Each row holds one of 7 films with (110) faces that contain sulfur, together with its minimum direct gap and electron affinity. The values come from LDA calculations run in CP2K. These calculations start from structures that had already been relaxed with r2SCAN.

\begin{tabular}{lrrrr}
\hline
crystal & crystal structure & film & minimum direct gap (eV) & electron affinity (eV) \\
\hline
SnSeS(110) & Imma & 10.6 Å & 0.477 & 5.494 \\
InAgS2(110) & Pna2\_1 & 10.6 Å & 0.641 & 5.295 \\
CuInS2(110) & I-42d & 7.8 Å & 0.687 & 4.607 \\
Zn2CdS3(110) & Cmc2\_1 & 17.5 Å & 1.761 & 4.285 \\
LaSO(110) & Cmce & 10.7 Å & 1.853 & 2.034 \\
ZnS(110) & zinc blende & 7.6 Å & 2.361 & 3.736 \\
AlCuS2(110) & I-42d & 3.7 Å & 2.873 & 3.328 \\
\hline
\end{tabular}

On the whole, electron affinity and minimum direct gap move in opposite directions: where the electron affinity is larger, the minimum direct gap tends to be smaller. Against this tendency, ZnS(110) has a larger electron affinity than LaSO(110) (3.736 eV against 2.034 eV) but a larger minimum direct gap (2.361 eV against 1.853 eV). The largest electron affinity in the table belongs to SnSeS(110), at 5.494 eV, and the smallest to LaSO(110), at 2.034 eV.